## Maximum zone-centre phonon frequency without LO shift and Fermi velocity of crystals that contain lead

For 12 crystals that contain lead, we calculated maximum zone-centre phonon frequency without LO shift and Fermi velocity with PBE in GPAW. The results are in the table.

```json
[
  {"crystal": "AgAuPb2 (Heusler)", "max. phonon at Γ, no LO shift (cm⁻¹)": 67, "mean Fermi velocity (×10⁵ m/s)": 8.599},
  {"crystal": "AgPb (CsCl type)", "max. phonon at Γ, no LO shift (cm⁻¹)": 72, "mean Fermi velocity (×10⁵ m/s)": 10.868},
  {"crystal": "SnPb (NiAs type)", "max. phonon at Γ, no LO shift (cm⁻¹)": 97, "mean Fermi velocity (×10⁵ m/s)": 9.600},
  {"crystal": "MgPb3 (Cu3Au type)", "max. phonon at Γ, no LO shift (cm⁻¹)": 109, "mean Fermi velocity (×10⁵ m/s)": 7.447},
  {"crystal": "ScAuPb2 (Heusler)", "max. phonon at Γ, no LO shift (cm⁻¹)": 120, "mean Fermi velocity (×10⁵ m/s)": 4.632},
  {"crystal": "PtPb (NiAs type)", "max. phonon at Γ, no LO shift (cm⁻¹)": 154, "mean Fermi velocity (×10⁵ m/s)": 7.543},
  {"crystal": "GePb (P-3m1)", "max. phonon at Γ, no LO shift (cm⁻¹)": 259, "mean Fermi velocity (×10⁵ m/s)": 7.280},
  {"crystal": "SiSn2Pb (P3m1)", "max. phonon at Γ, no LO shift (cm⁻¹)": 291, "mean Fermi velocity (×10⁵ m/s)": 4.207},
  {"crystal": "Li2MgPb (Heusler)", "max. phonon at Γ, no LO shift (cm⁻¹)": 307, "mean Fermi velocity (×10⁵ m/s)": 8.427},
  {"crystal": "Si3Pb (P3m1)", "max. phonon at Γ, no LO shift (cm⁻¹)": 432, "mean Fermi velocity (×10⁵ m/s)": 3.759},
  {"crystal": "PbC3 (P-4m2)", "max. phonon at Γ, no LO shift (cm⁻¹)": 834, "mean Fermi velocity (×10⁵ m/s)": 6.544},
  {"crystal": "GaSnPbH (P3m1)", "max. phonon at Γ, no LO shift (cm⁻¹)": 1244, "mean Fermi velocity (×10⁵ m/s)": 5.713}
]
```

Where the maximum zone-centre phonon frequency without LO shift is higher, the Fermi velocity is usually lower. Li2MgPb is an exception. Its maximum zone-centre phonon frequency without LO shift is higher than that of ScAuPb2 (307 cm⁻¹ against 120 cm⁻¹), but its Fermi velocity is higher (8.427 ×10⁵ m/s against 4.632 ×10⁵ m/s). A further case is PbC3 against SiSn2Pb. With 834 cm⁻¹, PbC3's maximum zone-centre phonon frequency without LO shift is higher than the 291 cm⁻¹ of SiSn2Pb. Even so, PbC3's Fermi velocity of 6.544 ×10⁵ m/s is higher than the 4.207 ×10⁵ m/s of SiSn2Pb.